We calculated the maximum atomic spin moments of 7 crystals that contain sulfur. The method was optB86b-vdW, and the program was VASP 6.6.1. Before these calculations, all structures had been relaxed with PBE. The mean atomic mass is given for reference. It is obtained from the formula, not from the calculations.

\begin{tabular}{lrrr}
\hline
crystal & structure & mean atomic mass (u) & max. spin moment of an atom (μB) \\
\hline
Ba2MnHgS4 & P4/mmm & 82.30 & 3.791 \\
V2Te2S & P-6m2 & 77.83 & 1.206 \\
ZrVPb2S6 & P-3m1 & 74.89 & 0.439 \\
Ba2ZrVS6 & P-3m1 & 60.92 & 0.426 \\
Mn3TeS2 & P3m1 & 59.42 & 4.310 \\
Sr2ZrVS6 & P-3m1 & 50.98 & 0.489 \\
Ca2ZrVS6 & P-3m1 & 41.47 & 0.521 \\
\hline
\end{tabular}

Of all crystals listed, Mn3TeS2 has the largest maximum atomic spin moment (4.310 μB). Ba2ZrVS6 has the smallest maximum atomic spin moment (0.426 μB). The data give no sign of a systematic connection between maximum atomic spin moment and mean atomic mass. The mean maximum atomic spin moment is 0.469 μB for the 4 crystals that contain zirconium. It is 3.102 μB for all other crystals listed. Consider Ca2ZrVS6 0.521 μB, Sr2ZrVS6 0.489 μB, Ba2ZrVS6 0.426 μB. Here one element is replaced by the next one down its group, and the maximum atomic spin moment decreases every time.